**Calculated values for films with (11-20) faces, band gap and ionisation energy**

Using PBE in SIESTA, we computed the band gap and ionisation energy of 10 films with (11-20) faces. The table summarizes what came out. Keep in mind that the geometries come from an earlier relaxation with PBEsol.

```
crystal            crystal structure    film  band gap (eV)  ionisation energy (eV)
GaInBi2(11-20)                  P3m1   9.2 Å           0.57                    4.13
GaAlSb2(11-20)                   R3m  10.9 Å           0.53                    4.51
AlAuO2(11-20)                   R-3m   8.7 Å           0.74                    4.56
Al4C3(11-20)                    R-3m   6.7 Å           1.43                    4.64
GaInAs2(11-20)                  P3m1   8.3 Å           1.41                    5.02
MgZnHgTe3(11-20)                P3m1   6.7 Å           1.81                    5.16
ZnSiN2(11-20)                    R3m   9.2 Å           1.24                    5.34
HgCdSe2(11-20)                  P3m1   4.3 Å           2.09                    5.55
MgCd3Te2S2(11-20)                R3m   8.7 Å           1.76                    5.57
SrMoSnO6(11-20)                 P312   5.3 Å           1.57                    6.96
```

Of the crystals listed, HgCdSe2(11-20) has the largest band gap (2.09 eV) and GaAlSb2(11-20) has the smallest band gap (0.53 eV). The table shows a positive tendency between ionisation energy and band gap. A higher ionisation energy mostly comes with a larger band gap.

ZnSiN2(11-20) and Al4C3(11-20) go against this tendency. The ionisation energy of ZnSiN2(11-20) (5.34 eV) is higher than that of Al4C3(11-20) (4.64 eV), yet its band gap (1.24 eV) is smaller than the band gap of Al4C3(11-20) (1.43 eV). AlAuO2(11-20) and Al4C3(11-20) have nearly the same ionisation energy (4.56 eV and 4.64 eV), but clearly different band gap: 0.74 eV against 1.43 eV. Averaged over the 3 crystals that contain gallium, the band gap is 0.84 eV, compared with 1.52 eV for the remaining crystals.